### Properties of oxygen vacancies: gap between filled and empty levels and defect formation energy

This table contains gap between filled and empty levels and defect formation energy of 9 oxygen vacancies, computed at the PBEsol level with Quantum ESPRESSO 7.5.

```
crystal,crystal structure,defect,gap between filled and empty levels (eV),defect formation energy (eV)
Si2CO6,C2,"O vacancy (site 3 of 3), cell of 35 atoms",5.427,4.606
MgZnO2,Cm,"O vacancy (site 3 of 6), cell of 35 atoms",2.193,4.291
Mg3ZnO4,Pmm2,"O vacancy (site 2 of 4), +0.75% biaxial strain in the (010) plane, cell of 31 atoms",1.601,5.062
SnO,–,"O vacancy, sheet, cell of 35 atoms",1.354,3.985
HfO2,Pca2_1,"O vacancy (3-fold site), cell of 23 atoms",1.232,6.584
Cu2O,Pn-3m,"O vacancy, cell of 23 atoms",0.945,2.083
ScGa2InO6,P-3m1,"O vacancy (next to 1 Ga and 3 Sc), cell of 29 atoms",0.796,5.319
LiInO2,I4_1/amd,"O vacancy, +1.2% biaxial strain in the (001) plane, cell of 31 atoms",0.686,3.980
TiO2,I4_1/amd,"O vacancy, cell of 29 atoms",0.000,5.040
```

The defect formation energy and the gap between filled and empty levels do not appear to be related in any clear way here. The defect formation energy ranges from 2.083 eV for the O vacancy in Cu2O to 6.584 eV for the O vacancy in HfO2.

Defect energies are given for neutral defects, with atoms exchanged with the pure elements.